The distance to the site's neighbours and substitution energy of zirconium-doped crystals that contain oxygen

The table below lists the distance to the site's neighbours and substitution energy of 10 zirconium-doped crystals that contain oxygen. All values were calculated with PBE in VASP 6.6.1.

```
crystal     crystal structure                      defect  mean distance to neighbours (Å)  substitution energy (eV)
CeO2                 fluorite  Zr-doped, cell of 24 atoms                            2.271                       0.6
LuYO3                    P3m1  Zr-doped, cell of 30 atoms                            2.261                       2.4
AlInO3                     Cm  Zr-doped, cell of 30 atoms                            2.153                      -1.1
LiTiO2               I4_1/amd  Zr-doped, cell of 32 atoms                            2.122                       0.1
K2TaNbO6                 Pmm2  Zr-doped, cell of 40 atoms                            2.109                       0.8
TaNbO5                     Pm  Zr-doped, cell of 28 atoms                            2.103                       0.0
Ta2O5                    Cmmm  Zr-doped, cell of 28 atoms                            2.100                       0.7
Li2TaNbO6                 R-3  Zr-doped, cell of 40 atoms                            2.090                       1.4
KNbO3                     R3m  Zr-doped, cell of 35 atoms                            2.053                       0.4
Ba2SrTi3O9                 Cm  Zr-doped, cell of 30 atoms                            2.051                      -0.7
```

The distance to the site's neighbours ranges from 2.051 Å for Zr-doped Ba2SrTi3O9 to 2.271 Å for Zr-doped CeO2. The values in the table do not show any clear tendency linking the substitution energy with the distance to the site's neighbours. If only the 4 crystals that contain niobium are considered, the mean distance to the site's neighbours is 2.089 Å. The remaining crystals give a mean of 2.160 Å. Defect energies in this workflow are for neutral defects, where atoms are exchanged with the pure elements.